Listed are 6 crystals of space group I4/mmm and their bulk modulus, density and maximum zone-centre phonon frequency without LO shift. The calculations used r2SCAN and were carried out in the unnamed code.

| crystal | bulk modulus (GPa) | density (g/cm³) | max. phonon at Γ, no LO shift (cm⁻¹) |
|---|---|---|---|
| Pd3Mo | 231.19 | 11.66 | 221.93 |
| Ti3Ru2 | 195.86 | 7.75 | 332.17 |
| NbAl3 | 136.46 | 4.58 | 365.81 |
| Ti2NbCN2 | 298.09 | 6.24 | 638.21 |
| Be12Ni | 126.15 | 2.61 | 896.21 |
| Li2YB2C | 79.75 | 2.93 | 1410.03 |

As a rule here, the density is lower in crystals whose maximum zone-centre phonon frequency without LO shift is higher. Compare Ti2NbCN2 with NbAl3. With 638.21 cm⁻¹ against 365.81 cm⁻¹, Ti2NbCN2 has the higher maximum zone-centre phonon frequency without LO shift. Its density, however, is higher, at 6.24 g/cm³ against 4.58 g/cm³. Pd3Mo has the highest density in the table, 11.66 g/cm³. The lowest density belongs to Be12Ni, at 2.61 g/cm³.